Point defects in crystals that contain arsenic: maximum gap near the Fermi level and defect formation energy

Below are the maximum gap near the Fermi level and defect formation energy of 11 point defects in crystals that contain arsenic. All values were calculated with PBE, using Quantum ESPRESSO 7.5.

\begin{tabular}{lrrrr}
\hline
crystal & crystal structure & defect & max. gap near the Fermi level (eV) & defect formation energy (eV) \\
\hline
Al2AsP & Pm & P vacancy (site 1 of 3), cell of 23 atoms & 0.37 & 4.0 \\
Al2Ga5As5P2 & R3m & As vacancy (site 4 of 5), cell of 41 atoms & 0.37 & 3.0 \\
AlIn2As3 & I-4m2 & As vacancy (next to 2 Al and 2 In), cell of 29 atoms & 0.59 & 3.0 \\
GaInSbAs & R3m & Sb vacancy, cell of 27 atoms & 0.45 & 2.7 \\
AlGa2As2P & Imm2 & P-on-Ga antisite, cell of 30 atoms & 0.52 & 2.4 \\
BAs & wurtzite & B-on-As antisite, cell of 36 atoms & 0.97 & 2.3 \\
AlGa2As3 & I-4m2 & Cu interstitial, +1\% biaxial strain in the (001) plane, cell of 31 atoms & 0.30 & 1.7 \\
K4Na2Al2As3P & Cm & As-on-Al antisite, cell of 24 atoms & 0.70 & 1.7 \\
Ga2AsP & R3m & P-on-As antisite, cell of 28 atoms & 0.78 & -0.2 \\
AlGaInAs3 & Cm & Al-on-Ga antisite (site 2 of 2), cell of 24 atoms & 0.29 & -0.3 \\
AlInAs2 & Ima2 & Al-on-In antisite (site 1 of 2), cell of 32 atoms & 0.50 & -0.5 \\
\hline
\end{tabular}

No clear connection between the defect formation energy and the maximum gap near the Fermi level can be seen here. Averaged over the 8 crystals that contain aluminium, the maximum gap near the Fermi level is 0.45 eV. Averaged over the others, it is 0.73 eV. Highest value of maximum gap near the Fermi level: the B-on-As antisite in BAs, 0.97 eV. Lowest value: the Al-on-Ga antisite in AlGaInAs3, 0.29 eV.

All defects are taken as neutral. Their energies are given for exchange of atoms with the pure elements.